The substitution energy, change in volume per atom and distance to the site's neighbours tabulated here were calculated for 12 arsenic-doped crystals. The calculations used PET-OMat-S and were run in UPET.

```
crystal      crystal structure                                                               defect  substitution energy (eV)  change in volume (%)  mean distance to neighbours (Å)
Ag2HgGeTe3S                 Cm                                           As-doped, cell of 32 atoms                     0.884                -0.652                           2.5214
Ir                         fcc                                           As-doped, cell of 36 atoms                     1.268                 0.314                           2.7637
RuWSi                    P-62m                                           As-doped, cell of 27 atoms                     1.171                 0.685                           2.3770
ZnCd3Se4                 P-43m                                           As-doped, cell of 32 atoms                     1.623                 0.185                           2.5465
Si5Sn                     P3m1                                           As-doped, cell of 24 atoms                    -0.276                -2.033                           2.4527
Co                         hcp                                           As-doped, cell of 36 atoms                     0.006                 0.763                           2.5283
CaS                       R-3m  As-doped, +1.2% biaxial strain in the (111) plane, cell of 32 atoms                     3.031                 0.737                           2.8868
AlRu                 CsCl type                                           As-doped, cell of 32 atoms                     0.338                -0.029                           2.5482
Si5Ge3                   P-43m                                           As-doped, cell of 64 atoms                     0.226                 0.233                           2.4665
Sn                     diamond                                           As-doped, cell of 32 atoms                     0.216                -0.528                           2.7759
Bi                        R-3m                                           As-doped, cell of 32 atoms                     0.044                -1.136                           3.2237
SiGe                  wurtzite                                           As-doped, cell of 36 atoms                     0.193                 0.077                           2.4661
```

Within this set, knowing the distance to the site's neighbours of a crystal says little about its substitution energy. Although the distance to the site's neighbours of As-doped ZnCd3Se4 (2.5465 Å) is close to that of As-doped Co (2.5283 Å), their substitution energies differ markedly: 1.623 eV against 0.006 eV.

Each defect is neutral, and the energies given correspond to exchange of atoms with the pure elements.